# Point defects in crystals that contain barium: defect formation energy, maximum gap near the Fermi level and maximum shift of a host atom

We calculated the defect formation energy, maximum gap near the Fermi level and maximum shift of a host atom for 8 point defects in crystals that contain barium using PBE in the unnamed code, and the results are gathered in the table.

```
crystal,crystal structure,defect,defect formation energy (eV),max. gap near the Fermi level (eV),max. shift of a host atom (Å)
Ba3CaCl4F4,I4mm,"Ba vacancy (site 1 of 2), cell of 23 atoms",8.833,2.79,1.91
BaSrHf2O6,Cmmm,"Sr interstitial, cell of 31 atoms",6.390,3.40,1.24
Ba2TaBiO6,Pmm2,"Ba vacancy, cell of 29 atoms",5.036,2.50,0.63
Ba2TaAlO6,P4/mmm,"Ta vacancy, cell of 39 atoms",14.583,2.79,0.49
Ba2TiPbO6,P4mm,"Ti vacancy, cell of 39 atoms",14.449,1.43,0.24
Ba3P4,Fdd2,"H interstitial, cell of 29 atoms",0.648,0.46,0.23
Ba2CaMoO6,I4/m,"Mo vacancy, cell of 39 atoms",17.059,1.56,0.21
BaCdPF,P4/nmm,"F vacancy, cell of 31 atoms",6.127,0.87,0.13
```

As a rough rule in this set, the larger the maximum shift of a host atom, the larger the maximum gap near the Fermi level, with some pairs breaking the pattern. Compare the Ba vacancy in Ba3CaCl4F4 with the Sr interstitial in BaSrHf2O6. The maximum shift of a host atom is 1.91 Å for the Ba vacancy in Ba3CaCl4F4 and 1.24 Å for the Sr interstitial in BaSrHf2O6, so the Ba vacancy in Ba3CaCl4F4 has the larger maximum shift of a host atom. Even so, its maximum gap near the Fermi level is smaller: 2.79 eV against 3.40 eV. Of all entries, the Ba vacancy in Ba3CaCl4F4 has the largest maximum shift of a host atom (1.91 Å) and the F vacancy in BaCdPF has the smallest maximum shift of a host atom (0.13 Å).